Log entry, films that contain oxygen: electron affinity and minimum direct gap

The table below lists the electron affinity and minimum direct gap of 16 films that contain oxygen, all calculated with PW91 in SIESTA. The atomic positions and cell shapes used here were obtained earlier with PBEsol.

| crystal | crystal structure | film | electron affinity (eV) | minimum direct gap (eV) |
|---|---|---|---|---|
| LaYO3(11-20) | P3m1 | 5.7 Å | 0.60 | 3.311 |
| V2Zn2O7(110) | C2/m | 10.1 Å | 4.95 | 2.431 |
| SnSiO4(110) | C222_1 | 10.2 Å | 5.89 | 2.693 |
| ZrO2(100) | P4_2/nmc | 7.2 Å | 2.40 | 3.467 |
| HfSO(001) | P2_13 | 5.7 Å | 3.11 | 2.711 |
| Ba2LaTaO6(010) | C2/m | 9.1 Å | 2.50 | 2.346 |
| Ba2YNbO6(110) | Fm-3m | 11.9 Å | 2.08 | 2.865 |
| LaTaSi2O8(100) | I-4m2 | 10.3 Å | 3.92 | 3.062 |
| V2O5(010) | Pmmn | 11.6 Å | 5.21 | 1.673 |
| HfSnO4(100) | Cmmm | 6.8 Å | 5.89 | 1.771 |
| MgGeO3(001) | C2/c | 7.6 Å | 4.53 | 1.896 |
| RhAgO2(10-10) | P6_3/mmc | 7.9 Å | 4.49 | 0.398 |
| LiAlO2(001) | P4_12_12 | 4.7 Å | 2.59 | 3.574 |
| SrZrO3(100) | Pnma | 11.6 Å | 2.01 | 3.583 |
| Sc2O3(11-20) | R3m | 5.1 Å | 1.91 | 3.853 |
| ZrTiO4(110) | C2/m | 7.3 Å | 3.83 | 3.398 |

The minimum direct gap ranges from 0.398 eV for RhAgO2(10-10) up to 3.853 eV for Sc2O3(11-20). If you sort by electron affinity, you will see the minimum direct gap fall as the electron affinity rises for most of the crystals, though not for every one. Take SnSiO4(110) (electron affinity 5.89 eV, minimum direct gap 2.693 eV) and RhAgO2(10-10) (electron affinity 4.49 eV, minimum direct gap 0.398 eV). The first has the larger electron affinity, but its minimum direct gap is larger, which goes against the trend. LaTaSi2O8(100) and Ba2LaTaO6(010) likewise do not follow the tendency. Although LaTaSi2O8(100) has the larger electron affinity of the two (3.92 eV versus 2.50 eV), LaTaSi2O8(100) has a larger minimum direct gap, with 3.062 eV versus 2.346 eV for Ba2LaTaO6(010).